Table of band gap and electron affinity for films with (10-10) faces that contain sulfur

The table below covers 6 films with (10-10) faces that contain sulfur. Its columns give the band gap and electron affinity. None of these values was measured. They come from PBE calculations in VASP. The crystal structures were relaxed beforehand with a different method, PBEsol.

```
crystal           crystal structure    film  band gap (eV)  electron affinity (eV)
HgS(10-10)                   P6_3mc   7.2 Å            0.4                    4.61
CdS(10-10)                 wurtzite   3.6 Å            2.0                    3.66
ZnS(10-10)                 wurtzite  13.1 Å            2.3                    3.60
Al6SeC3S2(10-10)               P31m  15.5 Å            1.5                    3.17
Pb4SeS3(10-10)                 R-3m   6.1 Å            0.4                    4.12
Sn3Se2S(10-10)                P-3m1  10.8 Å            0.2                    4.22
```

HgS(10-10) has the largest electron affinity in the table, at 4.61 eV. Al6SeC3S2(10-10) has the smallest electron affinity, at 3.17 eV. In most cases a larger band gap goes with a smaller electron affinity. Take HgS(10-10) and Sn3Se2S(10-10). The band gap of HgS(10-10) is larger, 0.4 eV against 0.2 eV. But its electron affinity is larger, 4.61 eV against 4.22 eV.